The table lists c-axis Drude plasma energy and volume per atom for 16 crystals that contain rhodium. All values were calculated with PBE in VASP 6.6.1.

```
crystal            c-axis Drude plasma energy (eV)  volume per atom (Å³)
RhRu (P4/mmm)                                  9.2                 13.90
PdRh (P4/mmm)                                  7.5                 14.66
Al2CuRh (P4/mmm)                               6.9                 13.47
CoRh (P4/mmm)                                  6.8                 12.66
PtRh (P4/nmm)                                  6.6                 14.83
Al3Ni2Rh (P4/mmm)                              5.7                 12.61
Al4CuRh (I422)                                 5.4                 15.30
Co3Rh (P-6m2)                                  5.3                 11.91
Al3Rh2Ir (P-3m1)                               4.6                 13.59
Al3RhIr2 (P-3m1)                               4.5                 13.66
Co2AgRh (P3m1)                                 4.2                 13.55
Al3Co2Rh (P-3m1)                               4.2                 12.30
Al3NiRhRu (P4mm)                               3.8                 13.09
BaRh2P2 (I4/mmm)                               3.8                 20.00
LaRhSi3 (I4mm)                                 3.8                 18.13
Al2NiRh (P3m1)                                 3.3                 13.94
```

Volume per atom and c-axis Drude plasma energy show no clear relation in this table. The c-axis Drude plasma energy of RhRu is the highest here, at 9.2 eV. That of Al2NiRh is the lowest, at 3.3 eV. RhRu and Al3RhIr2 have nearly the same volume per atom, 13.90 Å³ and 13.66 Å³. Their c-axis Drude plasma energy differs clearly, 9.2 eV against 4.5 eV.